A table of crystals that contain carbon with their volume per atom, formation energy and density of states near the Fermi level

Calculations with rev-vdW-DF2 in VASP give the volume per atom, formation energy and density of states near the Fermi level for the 7 crystals that contain carbon in the table below. The mean atomic mass is fixed by the composition, so it is given here without any calculation.

```
crystal     structure  volume per atom (Å³)  mean atomic mass (u)  formation energy (eV/atom)  DOS within 0.2 eV of the Fermi level (states/eV per atom)
GePb2C          P-6m2                  26.2                   125                        1.53                                                      0.845
Si2SnC            R3m                  17.1                    47                        0.24                                                      0.294
SiGe6C3           R3m                  16.1                    50                        0.36                                                      0.310
Si3GeSn2C4       P3m1                  14.6                    44                        0.16                                                      0.160
Si2Ge3C3         P3m1                  14.5                    39                        0.26                                                      0.192
Si3GeC2          Imm2                  13.2                    30                        0.10                                                      0.129
Si5GeC4          P3m1                  12.6                    26                       -0.03                                                      0.196
```

Of all the crystals in the table, GePb2C has the largest volume per atom, 26.2 Å³, and Si5GeC4 the smallest, 12.6 Å³. On the whole, the volume per atom is larger where the mean atomic mass is higher, although this is a tendency and not a strict rule. One exception: SiGe6C3 has a higher mean atomic mass than Si2SnC (50 u against 47 u), while its volume per atom is smaller (16.1 Å³ against 17.1 Å³).